For 16 sheets that contain nitrogen, the energy above the bulk, band gap, layer spacing and mean nearest-neighbour distance given here were obtained from calculations with PBE+D3(BJ), performed in VASP 6.6.1.

| crystal | form | energy above the bulk (J/m²) | band gap (eV) | layer spacing (Å) | mean nearest-neighbour distance (Å) |
|---|---|---|---|---|---|
| NbBrN | 3 layers | 0.54 | 0.0 | 5.53 | 2.277 |
| BNO2 | 3 layers | 0.26 | 0.0 | 5.54 | 1.442 |
| NbWN2Cl2 | 2 layers | 0.63 | 0.0 | 5.59 | 2.184 |
| MgSe3N | 2 layers | 0.45 | 0.0 | 6.38 | 2.048 |
| Zn2NCl | 2 layers | 0.37 | 0.0 | 6.51 | 2.056 |
| GaB3AsN3 | 2 layers | 0.46 | 0.0 | 6.77 | 1.567 |
| SiPbN2 | 2 layers | 0.57 | 0.0 | 7.23 | 1.891 |
| HfPbPN | 2 layers | 0.73 | 0.0 | 7.29 | 2.432 |
| ZrTi3N4Cl4 | 2 layers | 0.28 | 0.6 | 7.86 | 2.164 |
| TiBrN | 2 layers | 0.30 | 0.6 | 8.29 | 2.200 |
| ZrHf2TiBr4N4 | 2 layers | 0.27 | 1.1 | 8.58 | 2.272 |
| LaNbN2Cl2 | 2 layers | 0.29 | 1.4 | 9.22 | 2.321 |
| Hf2BrN2Cl | 3 layers | 0.31 | 1.6 | 9.46 | 2.343 |
| NbSbN2Cl2 | 2 layers | 0.31 | 0.0 | 9.55 | 2.314 |
| HfIN | 3 layers | 0.37 | 0.9 | 10.39 | 2.442 |
| TaIN | 2 layers | 0.60 | 0.0 | 11.46 | 2.358 |

- Of all the entries, HfIN shows the largest mean nearest-neighbour distance (2.442 Å), while BNO2 shows the smallest mean nearest-neighbour distance (1.442 Å).
- As a rule, though with some deviations, the crystals whose layer spacing is larger are also those whose mean nearest-neighbour distance is larger.
- SiPbN2 and NbBrN do not follow the tendency. The layer spacing is 7.23 Å for SiPbN2 and 5.53 Å for NbBrN, so larger for SiPbN2, while the mean nearest-neighbour distance of SiPbN2 (1.891 Å) is smaller than that of NbBrN (2.277 Å).
- In the comparison of NbSbN2Cl2 with HfPbPN, the expected relation is again not observed: NbSbN2Cl2 shows the larger layer spacing (9.55 Å versus 7.29 Å), and yet its mean nearest-neighbour distance of 2.314 Å is smaller than the value of 2.432 Å for HfPbPN.
- With layer spacings of 5.54 Å and 5.59 Å, BNO2 and NbWN2Cl2 are nearly alike in this respect. Their mean nearest-neighbour distances, however, are 1.442 Å and 2.184 Å respectively.